Calculated density and volume per atom of crystals of space group P2_1/c

This table covers 15 crystals of space group P2_1/c. The columns give density and volume per atom, calculated with PBE in VASP. No calculation is needed for the mean atomic mass. The formula gives it.

```json
[
  {"crystal": "Ag", "mean atomic mass (u)": 108, "density (g/cm³)": 9.93, "volume per atom (Å³)": 18.04},
  {"crystal": "Na", "mean atomic mass (u)": 23, "density (g/cm³)": 1.04, "volume per atom (Å³)": 36.70},
  {"crystal": "VO2", "mean atomic mass (u)": 28, "density (g/cm³)": 4.61, "volume per atom (Å³)": 9.95},
  {"crystal": "KF", "mean atomic mass (u)": 29, "density (g/cm³)": 2.42, "volume per atom (Å³)": 19.97},
  {"crystal": "La2O3", "mean atomic mass (u)": 65, "density (g/cm³)": 4.69, "volume per atom (Å³)": 23.05},
  {"crystal": "ZnS", "mean atomic mass (u)": 49, "density (g/cm³)": 3.81, "volume per atom (Å³)": 21.22},
  {"crystal": "Mg", "mean atomic mass (u)": 24, "density (g/cm³)": 1.75, "volume per atom (Å³)": 23.11},
  {"crystal": "BeCdS4", "mean atomic mass (u)": 42, "density (g/cm³)": 3.90, "volume per atom (Å³)": 17.73},
  {"crystal": "DyBe", "mean atomic mass (u)": 86, "density (g/cm³)": 7.28, "volume per atom (Å³)": 19.55},
  {"crystal": "B", "mean atomic mass (u)": 11, "density (g/cm³)": 2.81, "volume per atom (Å³)": 6.38},
  {"crystal": "GaO2", "mean atomic mass (u)": 34, "density (g/cm³)": 5.37, "volume per atom (Å³)": 10.48},
  {"crystal": "BSe", "mean atomic mass (u)": 45, "density (g/cm³)": 4.76, "volume per atom (Å³)": 15.65},
  {"crystal": "CdSe4", "mean atomic mass (u)": 86, "density (g/cm³)": 4.68, "volume per atom (Å³)": 30.37},
  {"crystal": "LiCl", "mean atomic mass (u)": 21, "density (g/cm³)": 2.10, "volume per atom (Å³)": 16.76},
  {"crystal": "P", "mean atomic mass (u)": 31, "density (g/cm³)": 2.42, "volume per atom (Å³)": 21.29}
]
```

The density is highest for Ag (9.93 g/cm³) and lowest for Na (1.04 g/cm³). A higher mean atomic mass mostly goes with a higher density. ZnS and GaO2 break the trend. The mean atomic mass is higher for ZnS (49 u) than for GaO2 (34 u). The density is lower for ZnS (3.81 g/cm³) than for GaO2 (5.37 g/cm³). ZnS is less dense than GaO2 although its atoms are heavier. They take up more room (21.22 Å³ per atom against 10.48 Å³). That is the whole reason, since density is mean atomic mass over volume per atom.